The following 9 point defects in crystals that contain tin were calculated with PBEsol in VASP. The table gives their density of states near the Fermi level and change in volume per atom.

| crystal | crystal structure | defect | DOS within 0.4 eV of the Fermi level (states/eV per atom) | change in volume (%) |
|---|---|---|---|---|
| Si3Ge2Sn | P3m1 | B-doped, cell of 24 atoms | 0.098 | -4.059 |
| Ti3Sn | P6_3/mmc | Ga-doped, cell of 24 atoms | 1.160 | -1.465 |
| CdSnBiSb | R3m | 14.3% Al | 0.188 | -0.647 |
| Hf2SnC | P6_3/mmc | 12.5% N | 0.345 | -0.612 |
| Co3Sn2S2 | R-3m | Sb-doped, cell of 28 atoms | 0.581 | 0.004 |
| Ag12Sn3Sb | Pmm2 | 8.33% Mg | 0.256 | 1.007 |
| NiCuAgSn | Pm | 25% In | 0.410 | 3.452 |
| Cd6SnSb | P4/mmm | 16.7% Pb | 0.416 | 4.183 |
| Si3Ge2SnC2 | R3m | 25% P | 0.190 | 6.873 |

The change in volume per atom ranges from -4.059 % for B-doped Si3Ge2Sn to 6.873 % for Si3Ge2SnC2 with 25% P. Knowing the change in volume per atom of a crystal here says little about its density of states near the Fermi level.